# Crystals of space group Cm that contain germanium, calculated mean nearest-neighbour distance and density

Calculated with PET-MAD-S 1.6 in UPET: mean nearest-neighbour distance and density for 13 crystals of space group Cm that contain germanium.

\begin{tabular}{lrr}
\hline
crystal & mean nearest-neighbour distance (Å) & density (g/cm³) \\
\hline
Al8Ge3C3 & 2.15 & 3.461 \\
Si3Ge4Sn2C & 2.27 & 4.908 \\
Si7Ge4Sn & 2.39 & 3.802 \\
Si7Ge9 & 2.40 & 4.089 \\
Si7Ge4Sn3 & 2.43 & 4.212 \\
Si4Ge3Sn3 & 2.49 & 4.517 \\
Si2Ge3Sn5 & 2.57 & 5.099 \\
VW3Si6Ge2 & 2.58 & 9.349 \\
Cu4GeSnTe6 & 2.59 & 6.028 \\
TaW3Si6Ge2 & 2.61 & 10.340 \\
NbW3Si6Ge2 & 2.61 & 9.449 \\
HfW3Si6Ge2 & 2.62 & 10.075 \\
NbWSi3Ge & 2.63 & 8.373 \\
\hline
\end{tabular}

The highest density belongs to TaW3Si6Ge2 (10.340 g/cm³), the lowest density to Al8Ge3C3 (3.461 g/cm³). On the whole, density follows mean nearest-neighbour distance: the larger the mean nearest-neighbour distance, the higher the density, with exceptions. One exception: the mean nearest-neighbour distance of NbWSi3Ge is larger than that of TaW3Si6Ge2, 2.63 Å against 2.61 Å, yet its density, 8.373 g/cm³, is lower than 10.340 g/cm³. Likewise, Si7Ge9 has a larger mean nearest-neighbour distance than Si3Ge4Sn2C (2.40 Å vs. 2.27 Å) but a lower density (4.089 g/cm³ vs. 4.908 g/cm³). Crystals that contain tungsten (5 of them) average 9.517 g/cm³ in density. The others average 4.514 g/cm³.